# Computed minimum optical phonon frequency, elastic constant C12 and elastic constant C11 for crystals that contain boron

For 9 crystals that contain boron we calculated the minimum optical phonon frequency, elastic constant C12 and elastic constant C11 with PBEsol, using VASP. The results are collected in the table below.

| crystal | min. optical phonon at Γ (cm⁻¹) | C12 (GPa) | C11 (GPa) |
|---|---|---|---|
| LuBS3 (R-3c) | 17 | 65.8 | 132.7 |
| Pb3BPO3 (P6_3/mmc) | 37 | 64.0 | 137.4 |
| GaCu2BS4 (I-42m) | 97 | 86.0 | 146.5 |
| Al2BAs2P (P3m1) | 76 | 48.4 | 155.5 |
| HfBN2Cl (I-4m2) | 159 | 151.2 | 181.0 |
| InBPN (P3m1) | 127 | 71.1 | 251.1 |
| B2SbAs (R3m) | 110 | 51.9 | 259.8 |
| GaBO3 (R-3c) | 215 | 160.4 | 427.4 |
| CrB2 (P6/mmm) | 425 | 180.5 | 598.5 |

The highest minimum optical phonon frequency in the table is that of CrB2 (425 cm⁻¹), and the lowest is that of LuBS3 (17 cm⁻¹). Broadly speaking, the elastic constant C11 follows the minimum optical phonon frequency: where one is higher, the other is usually higher. The comparison of HfBN2Cl with B2SbAs runs counter to this trend. Although HfBN2Cl has the higher minimum optical phonon frequency of the two (159 cm⁻¹ against 110 cm⁻¹), its elastic constant C11 is lower (181.0 GPa against 259.8 GPa).